Computed mean nearest-neighbour distance and density across crystals of space group Cm that contain sulfur

The table lists the mean nearest-neighbour distance and density of 10 crystals of space group Cm that contain sulfur, calculated with Stillinger-Weber in LAMMPS. Unlike the other columns, the mean atomic mass comes directly from the formula, not from the calculations.

| crystal | mean atomic mass (u) | mean nearest-neighbour distance (Å) | density (g/cm³) |
|---|---|---|---|
| Hg4Te2SeS | 146 | 2.6279 | 8.105 |
| Hg5SeS4 | 121 | 2.5447 | 7.821 |
| Cd4Te3S | 108 | 2.6696 | 5.694 |
| CdHg2S3 | 102 | 2.5309 | 6.742 |
| Zn3Cd3Te5S | 100 | 2.6024 | 5.667 |
| ZnCd4Te2Se2S | 96 | 2.5724 | 5.639 |
| CdHgS2 | 94 | 2.5298 | 6.266 |
| Cd4Se3S | 90 | 2.5748 | 5.535 |
| ZnCd4Se3S2 | 82 | 2.5013 | 5.328 |
| Zn4CdTeS4 | 63 | 2.3982 | 4.621 |

The mean nearest-neighbour distance generally follows the mean atomic mass: a higher mean atomic mass mostly comes with a larger mean nearest-neighbour distance. Against this tendency, Hg5SeS4 combines a higher mean atomic mass than Zn3Cd3Te5S (121 u against 100 u) with a mean nearest-neighbour distance that is smaller (2.5447 Å against 2.6024 Å). The mean nearest-neighbour distance ranges from 2.3982 Å for Zn4CdTeS4 to 2.6696 Å for Cd4Te3S. Some of these crystals exist only on paper, and calculations of this kind do not establish whether all of them can be made.